The table below lists the density, Fermi velocity and mean nearest-neighbour distance of 9 crystals with the fluorite structure, calculated with PBEsol in VASP.

```
crystal  density (g/cm³)  mean Fermi velocity (×10⁵ m/s)  mean nearest-neighbour distance (Å)
CO2                 3.37                             4.1                                1.916
TbH2                7.69                             0.6                                2.243
PrO2                7.47                             0.5                                2.319
CrSi2               4.10                             4.0                                2.423
MoSi2               5.17                             4.5                                2.512
WSi2                8.01                             4.8                                2.528
IrMo2              12.03                             3.8                                2.583
NbAl2               4.10                             3.8                                2.684
TaAl2               6.53                             3.7                                2.687
```

For the crystals listed, the Fermi velocity varies without any clear dependence on the density. Along CrSi2 4.0 ×10⁵ m/s, MoSi2 4.5 ×10⁵ m/s, WSi2 4.8 ×10⁵ m/s, where a single element is exchanged for the one below it in the periodic table, every step brings an increase in Fermi velocity.